The following band gap, mean nearest-neighbour distance and density of 9 crystals that contain phosphorus were calculated with GPAW at the RPBE+D3 level.

| crystal | band gap (eV) | mean nearest-neighbour distance (Å) | density (g/cm³) |
|---|---|---|---|
| SnPbAsP (R3m) | 0.590 | 2.6101 | 5.31 |
| GaP (rock salt) | 0.000 | 2.5797 | 4.87 |
| CaZn2P2 (P-3m1) | 0.968 | 2.5355 | 4.01 |
| GePbP2 (P3m1) | 0.256 | 2.4368 | 5.03 |
| AlGaInP3 (Cm) | 1.645 | 2.4053 | 3.76 |
| GaAlP2 (P-4m2) | 1.717 | 2.3787 | 3.16 |
| AlGa2P3 (Imm2) | 1.793 | 2.3786 | 3.43 |
| GaP (R-3m) | 0.895 | 2.3106 | 3.96 |
| BP (zinc blende) | 1.270 | 1.9673 | 2.96 |

- The band gap tends to run against the density: a higher density usually comes with a smaller band gap.
- Compare SnPbAsP with GaP (rock salt): the density is 5.31 g/cm³ against 4.87 g/cm³, while the band gap is 0.590 eV against 0.000 eV, so the band gap of SnPbAsP is larger despite its higher density.
- Averaged over the 3 crystals that contain aluminium, the band gap is 1.718 eV, compared with 0.663 eV for the rest.
- The band gap of AlGa2P3, 1.793 eV, is the largest band gap listed, while that of GaP (rock salt), 0.000 eV, is the smallest band gap.